# Calculated minimum direct gaps of crystals of three elements

Using G0W0@PBE as implemented in ABINIT, the minimum direct gaps were computed for 10 crystals of three elements. The table summarizes these values. The atomic positions and cell shapes were optimized in advance with another method, rev-vdW-DF2. The mean atomic mass is derived from the composition given by the formula, not from any calculation.

\begin{tabular}{lrrr}
\hline
crystal & structure & minimum direct gap (eV) & mean atomic mass (u) \\
\hline
B2PN & P-6m2 & 0.90 & 17 \\
VBO4 & Cmmm & 0.86 & 21 \\
B2AsN & P-6m2 & 0.74 & 28 \\
NbBO4 & Cmmm & 1.83 & 28 \\
ZrSeS & P3m1 & 2.08 & 67 \\
ZrPtS4 & P2/m & 1.54 & 69 \\
SnSeS & P3m1 & 1.85 & 77 \\
SnSeS & P-3m1 & 1.66 & 77 \\
SnPbCl4 & C2/m & 4.21 & 78 \\
HfSeS & P-3m1 & 2.49 & 97 \\
\hline
\end{tabular}

Among the crystals in the table, SnPbCl4 has the largest minimum direct gap, at 4.21 eV, and B2AsN the smallest, at 0.74 eV. Crystals with a larger minimum direct gap tend to have a higher mean atomic mass as well, although the relation is not strict.

The comparison of ZrSeS with SnSeS (P-3m1) runs against this pattern. Although ZrSeS has a larger minimum direct gap (2.08 eV versus 1.66 eV), its mean atomic mass of 67 u is lower than that of SnSeS (P-3m1) (77 u). B2PN also departs from the tendency. Its minimum direct gap of 0.90 eV is larger than the 0.74 eV of B2AsN, yet its mean atomic mass, 17 u, is lower than that of B2AsN, which is 28 u. The mean minimum direct gap is 1.08 eV among the 4 crystals that contain boron and 2.31 eV among those that do not. Little separates NbBO4 and SnSeS (P3m1) in minimum direct gap (1.83 eV and 1.85 eV), but their mean atomic mass clearly differs, at 28 u and 77 u respectively.